### Crystals that contain germanium: calculated effective electron mass and effective hole mass

Gathered in the table are 12 crystals that contain germanium, together with their effective electron mass and effective hole mass as calculated with SIESTA using WC. The structures had been optimised beforehand with PBEsol, a different method from that of the present calculations. The mean atomic mass given in the table is not a calculated result but follows directly from the chemical formula.

```
crystal     structure  mean atomic mass (u)  electron mass (mₑ)  hole mass (mₑ)
Ge3N4          P6_3/m                  39.1                 0.2            5.90
Ge2CO6             C2                  28.1                 0.6            3.71
HfSi2GeO8       I-4m2                  36.3                 0.4            1.99
HfTi2GeO8       I-4m2                  39.6                 0.8            1.89
HfSiGeSnO8       Imm2                  43.8                 0.3            1.58
HfSiGe2O8        Immm                  40.0                 0.3            1.57
Si2GeSnO8         P-1                  31.3                 0.3            1.36
Si3GeO8          C2/m                  23.7                 0.5            1.27
K2GeAs2          Ibam                  60.1                 1.1            0.98
TiGe2SnO6        P4mm                  40.8                 0.5            0.75
SiGe5C6          P31m                  38.6                 0.4            0.45
Ga2CdGeN4         I-4                  47.6                 0.1            0.30
```

The effective electron mass spans the range from 0.1 mₑ for Ga2CdGeN4 to 1.1 mₑ for K2GeAs2. Within this table, the effective electron mass and the mean atomic mass show no clear relation to each other.